Calculations with PBEsol, carried out in the unnamed plane-wave code, provide the mean nearest-neighbour distance, product of resistivity and mean free path and basal-plane phonon-limited resistivity at 300 K of the 10 crystals of four elements listed in the table below.

| crystal | structure | mean nearest-neighbour distance (Å) | resistivity × mean free path (×10⁻¹⁶ Ω m²) | basal-plane phonon-limited resistivity at 300 K (μΩ cm) |
|---|---|---|---|---|
| NbAlCuAg | P4mm | 2.6309 | 14.3 | 9.1 |
| Al3NiAgIr | P4mm | 2.5596 | 14.7 | 10.1 |
| TaVMoP3 | P-6 | 2.4152 | 15.1 | 22.4 |
| TaNb2CN2 | P-6m2 | 2.2105 | 13.5 | 12.8 |
| TaMo2CN2 | P3m1 | 2.1713 | 13.3 | 27.3 |
| ZrTaVN3 | P-6 | 2.0947 | 19.1 | 48.0 |
| TiVCN | R3m | 2.0696 | 9.3 | 27.3 |
| LaPt2B2C | I4/mmm | 1.9514 | 12.4 | 28.1 |
| LaRh2B2C | I4/mmm | 1.9383 | 13.5 | 15.0 |
| LuNi2B2C | I4/mmm | 1.8327 | 9.8 | 38.3 |

As a general tendency, rather than a rule, the crystals with a larger mean nearest-neighbour distance are those with a lower basal-plane phonon-limited resistivity at 300 K. ZrTaVN3 departs from this tendency: its mean nearest-neighbour distance is larger than that of LaRh2B2C (2.0947 Å against 1.9383 Å), yet its basal-plane phonon-limited resistivity at 300 K is higher (48.0 μΩ cm against 15.0 μΩ cm). The basal-plane phonon-limited resistivity at 300 K ranges from 9.1 μΩ cm for NbAlCuAg to 48.0 μΩ cm for ZrTaVN3.